The table lists the calculated net spin moment per atom, formation energy and band gap on the k-point mesh of 11 crystals that contain boron, obtained with PBE+U in VASP. Gaps under 0.1 eV are given as zero.

```
crystal      structure  net moment per atom (μB)  formation energy (eV/atom)  gap on the k-point mesh (eV)
Ca4GdB3O10          Cm                      0.39                       -3.39                          4.37
MnB2O4            C2/c                      0.00                       -2.61                          4.30
Gd2HfRh5B2      P4/mbm                      1.41                       -0.77                          0.00
Gd2Rh9B6        P6/mmm                      0.84                       -0.63                          0.00
EuRh4B          P6/mmm                      1.10                       -0.32                          0.00
GdFeCo3B        P6/mmm                      0.41                       -0.29                          0.00
GdFe12B6          R-3m                      0.64                       -0.29                          0.00
EuCo12B6          R-3m                      0.03                       -0.29                          0.00
Eu3Ni7BC      P6_3/mmc                      1.76                       -0.16                          0.00
Eu3CrB7           Cmcm                      1.78                       -0.07                          0.00
Gd2Al2Re3B4       C2/c                      0.00                       -0.07                          0.00
```

In general, the band gap on the k-point mesh is smaller for crystals whose formation energy is higher.